Calculated maximum zone-centre phonon frequency without LO shift and longitudinal speed of sound for crystals of space group P-43m

Below are 16 crystals of space group P-43m, each with its maximum zone-centre phonon frequency without LO shift and longitudinal speed of sound as calculated with PBE in VASP 6.6.1.

```
crystal      max. phonon at Γ, no LO shift (cm⁻¹)  longitudinal speed of sound (km/s)
NbAg3S4                                       379                                3.14
NaSrIn3P4                                     346                                4.05
Zn4TeSe3                                      195                                4.10
Ga4As3P                                       322                                5.03
In4PN3                                        468                                5.07
Zr4Co4BiSb3                                   250                                5.21
Si5Sn3                                        411                                5.43
Zr4Co4Sb3P                                    262                                5.65
Al3InP4                                       413                                6.66
Si7Sn                                         470                                7.12
CaMg7Si4                                      315                                7.17
Sc3GaN4                                       612                                7.26
Ge3C5                                         810                                8.89
Si4GeC3                                       638                                9.11
Al3BN4                                        752                               11.29
B4PN3                                        1153                               13.85
```

Crystals with a higher maximum zone-centre phonon frequency without LO shift mostly have a higher longitudinal speed of sound too. CaMg7Si4 and In4PN3 are one counterexample. The maximum zone-centre phonon frequency without LO shift of In4PN3 (468 cm⁻¹) is higher than that of CaMg7Si4 (315 cm⁻¹), but the longitudinal speed of sound of In4PN3 (5.07 km/s) is lower than that of CaMg7Si4 (7.17 km/s). Of the crystals here, 4 contain nitrogen. The maximum zone-centre phonon frequency without LO shift averages 746 cm⁻¹ among them and 401 cm⁻¹ among the rest.